Calculated values, PBEsol in VASP 6.6.1: effective electron mass, effective hole mass, density and formation energy for 17 crystals of space group R3m, one row per crystal.

```
crystal      electron mass (mₑ)  hole mass (mₑ)  density (g/cm³)  formation energy (eV/atom)
Cd8TeSe4S3                0.060             0.2             5.41                      -0.542
Zn8TeSe7                  0.083             0.3             5.41                      -0.620
Zn2Cd2SeS3                0.104             0.3             4.86                      -0.648
Cd5SeS4                   0.097             0.3             5.02                      -0.603
Mg2Zn2TeSe3               0.110             0.4             4.38                      -0.792
MgZnCd2S4                 0.163             0.4             4.03                      -0.846
Si4GeSn3C8                0.319             0.5             5.27                       0.324
Y2Sc2GaN5                 0.264             0.6             5.61                      -1.553
ZrHf2N4                   0.244             0.6             9.14                      -1.751
Mg2Zn5O7                  0.197             0.6             4.87                      -1.825
YAlGa2N4                  0.334             0.7             6.24                      -0.766
NaAsNCl                   0.532             0.7             3.88                      -0.371
Al5B2N7                   0.388             0.8             3.28                      -1.199
Pb5Te2SeS2                0.664             1.1             7.57                      -0.297
Zn3Al2O6                  0.283             1.3             4.97                      -2.169
Y2Al2GaN5                 0.226             2.0             4.59                      -1.126
Rb2K2ZnP2                 0.267             2.1             2.53                      -0.360
```

Crystals with a larger effective hole mass mostly have a larger effective electron mass as well, though not in every case. Y2Al2GaN5 and Si4GeSn3C8 do not fit the trend: effective hole mass 2.0 mₑ against 0.5 mₑ, yet effective electron mass 0.226 mₑ against 0.319 mₑ, so the effective electron mass of Y2Al2GaN5 is smaller. Rb2K2ZnP2 and NaAsNCl also go against the trend. Rb2K2ZnP2 has the larger effective hole mass of the two (2.1 mₑ against 0.7 mₑ), but its effective electron mass is smaller than that of NaAsNCl (0.267 mₑ against 0.532 mₑ).

Some of these crystals exist only on paper, and nothing in these calculations tells me whether they can be made.